The table lists surface energy and work function for 9 films with (001) faces. All values were calculated with PBE in GPAW.

| crystal | crystal structure | film | surface energy (J/m²) | work function (eV) |
|---|---|---|---|---|
| NaHg(001) | Cmcm | 10.7 Å | 0.242 | 2.89 |
| Rh(001) | fcc | 11.5 Å | 2.329 | 5.06 |
| Al3Ag(001) | C2/m | 5.0 Å | 0.643 | 4.23 |
| Ir(001) | fcc | 11.6 Å | 2.822 | 5.54 |
| In(001) | I4/mmm | 11.4 Å | 0.385 | 3.84 |
| Ru2SiGe(001) | P2_1 | 9.7 Å | 2.090 | 4.53 |
| HfWO4(001) | P2_1 | 15.6 Å | 2.051 | 2.72 |
| Al2CuAg2(001) | Immm | 13.6 Å | 1.208 | 4.21 |
| Cd(001) | fcc | 6.8 Å | 0.505 | 3.97 |

Sorted by work function, the crystals show a mostly rising surface energy. A crystal with a larger work function usually has a higher surface energy. Compare Cd(001) and HfWO4(001). For Cd(001), the work function is 3.97 eV, for HfWO4(001) it is 2.72 eV. So the work function of Cd(001) is larger. But the surface energy of Cd(001), 0.505 J/m², is lower than that of HfWO4(001), 2.051 J/m². Ir(001) has the highest surface energy in the table, 2.822 J/m². The lowest surface energy belongs to NaHg(001), with 0.242 J/m².